For 7 crystals of space group Fmm2, the density and volume per atom given here were computed with LDA, using GPAW. The mean atomic mass needs no calculation of this kind, since it is fixed by the formula of each crystal.

```
crystal,density (g/cm³),mean atomic mass (u),volume per atom (Å³)
Ga2In2Te3Se,6.517,103.86,26.46
Sn2Pb2SeS3,6.947,103.37,24.71
CdCu2SnSe2S2,5.583,72.53,21.57
SrCuGe3,6.472,73.81,18.94
BAs,3.909,42.87,18.21
BP,2.179,20.89,15.92
BN,2.389,12.41,8.62
```

The density ranges from 2.179 g/cm³ for BP to 6.947 g/cm³ for Sn2Pb2SeS3. Sorting the table by mean atomic mass shows the density changing in the same direction in most cases, if not in all. Among the crystals that break the pattern are Ga2In2Te3Se and Sn2Pb2SeS3, where a higher mean atomic mass for Ga2In2Te3Se (103.86 u against 103.37 u) goes with a lower density (6.517 g/cm³ against 6.947 g/cm³). Since density is mean atomic mass over volume per atom, the larger volume per atom of Ga2In2Te3Se, 26.46 Å³ compared with 24.71 Å³ in Sn2Pb2SeS3, outweighs its heavier atoms and makes it the less dense crystal. Averaged over the 3 crystals that contain boron, the density is 2.826 g/cm³, against 6.380 g/cm³ for the rest.